The surface energy and mean nearest-neighbour distance in this table were calculated for 18 films with (100) faces with PET-OMat-S. The calculations were run in UPET.

| crystal | crystal structure | film | surface energy (J/m²) | mean nearest-neighbour distance (Å) |
|---|---|---|---|---|
| TaMo(100) | Cmmm | 9.7 Å | 3.0 | 2.70 |
| HfVO4(100) | Cmmm | 9.8 Å | 1.0 | 1.93 |
| Mn2Au5(100) | C2/m | 4.5 Å | 1.1 | 2.73 |
| NiGe(100) | Pnma | 8.1 Å | 1.6 | 2.37 |
| ZrSO(100) | P4/nmm | 19.9 Å | 0.8 | 2.35 |
| YScPb(100) | I4/mmm | 4.5 Å | 1.0 | 3.06 |
| BeAg2SnSe4(100) | I-4 | 14.7 Å | 0.5 | 2.39 |
| Li4NiPdAs4(100) | C2/m | 6.3 Å | 0.2 | 2.55 |
| Ni3Sb(100) | Pmmn | 8.4 Å | 1.2 | 2.56 |
| MgSiN2(100) | Pna2_1 | 7.9 Å | 1.8 | 1.77 |
| Li3PS4(100) | I-42m | 8.4 Å | 0.5 | 2.16 |
| CoB(100) | Pnma | 10.2 Å | 2.9 | 1.93 |
| LiCoPO4(100) | I-4 | 11.9 Å | 0.6 | 1.66 |
| PdIrSi2(100) | Pmn2_1 | 8.7 Å | 1.7 | 2.37 |
| Ni2Si(100) | Pnma | 4.9 Å | 1.8 | 2.31 |
| Ni5Ag2(100) | C2/m | 15.3 Å | 1.6 | 2.46 |
| IrSbS(100) | Pmn2_1 | 11.5 Å | 1.2 | 2.42 |
| Ge3SnPb2(100) | I-4m2 | 9.0 Å | 0.5 | 2.76 |

In this table, the mean nearest-neighbour distance and the surface energy show no clear relation to each other.